The table lists the density, transverse speed of sound and shear modulus of 13 crystals that contain silicon, calculated with PET-MAD-S 1.6 in UPET.

| crystal | structure | density (g/cm³) | transverse speed of sound (km/s) | shear modulus (GPa) |
|---|---|---|---|---|
| Si9C | R3m | 2.425 | 5.0 | 61 |
| Si5Ge2C3 | C2 | 3.857 | 5.3 | 107 |
| Si5Ge6Sn3 | R3m | 4.556 | 2.8 | 35 |
| Cu4SiSn3P8 | C2 | 4.563 | 2.2 | 22 |
| Si3GeSn2N8 | Pm | 4.814 | 4.0 | 75 |
| ZrSi3Ge4 | Cm | 5.145 | 3.1 | 49 |
| Cu2HgSiS4 | I-42m | 5.231 | 2.3 | 28 |
| SiGe6Sn4C | Cm | 5.489 | 2.6 | 37 |
| TiPdSi2 | P2_1/m | 5.853 | 2.3 | 32 |
| Ti2WSi6 | C2/m | 6.024 | 4.3 | 109 |
| VSiGe | I4mm | 6.303 | 4.5 | 128 |
| ZrHf3SiCN2 | P1 | 10.200 | 3.1 | 100 |
| HfTaSi | Pnma | 12.312 | 2.9 | 101 |

The shear modulus is highest for VSiGe and lowest for Cu4SiSn3P8, with values of 128 GPa and 22 GPa. The shear modulus and the transverse speed of sound tend to rise together: where the shear modulus is higher, the transverse speed of sound is usually higher. The tendency does not hold for HfTaSi and Si9C. With a shear modulus of 101 GPa against 61 GPa, HfTaSi still has a transverse speed of sound of 2.9 km/s, which is lower than the 5.0 km/s of Si9C. The mean shear modulus is 42 GPa for the 4 crystals that contain tin and 79 GPa for all others.